## Iodine-doped crystals compared by substitution energy and maximum gap near the Fermi level

Below are 11 iodine-doped crystals with their substitution energy and maximum gap near the Fermi level, each calculated with PBEsol using the unnamed code.

| crystal | crystal structure | defect | substitution energy (eV) | max. gap near the Fermi level (eV) |
|---|---|---|---|---|
| HfCu2Se3 | C2/m | I-doped, cell of 24 atoms | 1.40 | 0.6 |
| Mg2Zn2HgSe5 | I-4m2 | I-doped, cell of 50 atoms | 1.31 | 0.8 |
| MgZn3TeS3 | P3m1 | I-doped, cell of 32 atoms | 0.83 | 0.7 |
| Zn3Cd3TeSe5 | P3m1 | I-doped, cell of 36 atoms | 1.05 | 0.3 |
| SrGa2Te2Se2 | Cccm | I-doped, cell of 28 atoms | 0.67 | 0.8 |
| BiSbTeSe2 | – | I-doped, sheet, cell of 35 atoms | -0.05 | 0.8 |
| Sb4Te3S3 | – | I-doped, sheet, cell of 20 atoms | 0.26 | 0.7 |
| Cd8Se3S5 | P3m1 | I-doped, cell of 48 atoms | 0.93 | 0.5 |
| Mg2CdSe3 | Cc | I-doped, cell of 36 atoms | 1.48 | 1.7 |
| MgSe | wurtzite | I-doped, cell of 72 atoms | 1.92 | 2.5 |
| AuBr | – | I-doped, sheet, cell of 36 atoms | 0.03 | 2.0 |

I-doped MgSe has the highest substitution energy in the table (1.92 eV), and I-doped BiSbTeSe2 has the lowest (-0.05 eV). Knowing the substitution energy of a crystal in this table says little about its maximum gap near the Fermi level. The 4 crystals that contain magnesium have a mean substitution energy of 1.39 eV, the others one of 0.61 eV. All defects are neutral. Their energies refer to exchange of atoms with the pure elements.